Densities of crystals of space group P3_221

The densities tabulated here were calculated for 17 crystals of space group P3_221. The calculations used PBE and were run in VASP 6.6.1. The mean atomic mass listed here requires no calculation beyond averaging the atomic masses in the formula.

| crystal | mean atomic mass (u) | density (g/cm³) |
|---|---|---|
| In | 114.82 | 6.69 |
| BaW | 160.59 | 9.66 |
| C | 12.01 | 3.10 |
| Ge | 72.63 | 5.15 |
| V | 50.94 | 6.13 |
| Al | 26.98 | 2.73 |
| SiC | 20.05 | 3.19 |
| SiO2 | 20.03 | 2.49 |
| Hg | 200.59 | 11.51 |
| Sb | 121.76 | 6.73 |
| Te | 127.60 | 6.05 |
| ZnS | 48.72 | 4.09 |
| LiCl | 21.20 | 1.74 |
| B | 10.81 | 2.26 |
| RbBr | 82.69 | 3.18 |
| CoO | 37.47 | 6.57 |
| SrMo | 91.78 | 5.91 |

At 11.51 g/cm³, the density of Hg exceeds that of every other entry, and at 1.74 g/cm³, the density of LiCl is below all the rest. Crystals with a higher mean atomic mass tend, on the whole, to have a higher density as well.

An exception is RbBr compared with CoO: although the mean atomic mass of RbBr is higher (82.69 u against 37.47 u), its density is lower (3.18 g/cm³ against 6.57 g/cm³). Despite its heavier atoms, RbBr is less dense than CoO, since its volume per atom of 43.17 Å³ exceeds the 9.47 Å³ of CoO by enough to outweigh the difference in mass.